Runs with HSE06@PBE in GPAW 26.7.0 give the band gaps of 11 crystals that contain lithium shown below. The geometries are those relaxed beforehand with PBE. The calculations do not produce the mean atomic mass. The formula determines it.

| crystal | structure | mean atomic mass (u) | band gap (eV) |
|---|---|---|---|
| NaLiNbPS6 | R3 | 35 | 1.525 |
| LiZrHfBiO6 | I-4 | 58 | 3.496 |
| LiTaNbHO6 | R3 | 38 | 5.519 |
| Na3LiCl4 | P-43m | 27 | 6.273 |
| Li4ZrHfO6 | C2 | 33 | 6.030 |
| KLiTa2Al2Bi2O12 | I4mm | 54 | 3.787 |
| Sr3CaLiGaAs4 | Cm | 68 | 0.682 |
| LiBeBi | P4/nmm | 75 | 0.830 |
| NaLiTa2O6 | R32 | 49 | 4.793 |
| LiBiO2 | R-3m | 62 | 2.152 |
| Li2HgSi2O6 | R-3 | 33 | 3.134 |

Of all entries, Na3LiCl4 has the largest band gap, 6.273 eV, and Sr3CaLiGaAs4 the smallest, 0.682 eV. As a rule, where the band gap is larger, the mean atomic mass is lower. Exceptions exist, among them LiZrHfBiO6 and NaLiNbPS6. The band gap of LiZrHfBiO6 is larger (3.496 eV versus 1.525 eV), while its mean atomic mass is higher (58 u versus 35 u). The 7 crystals that contain oxygen have a mean band gap of 4.130 eV, the rest 2.327 eV.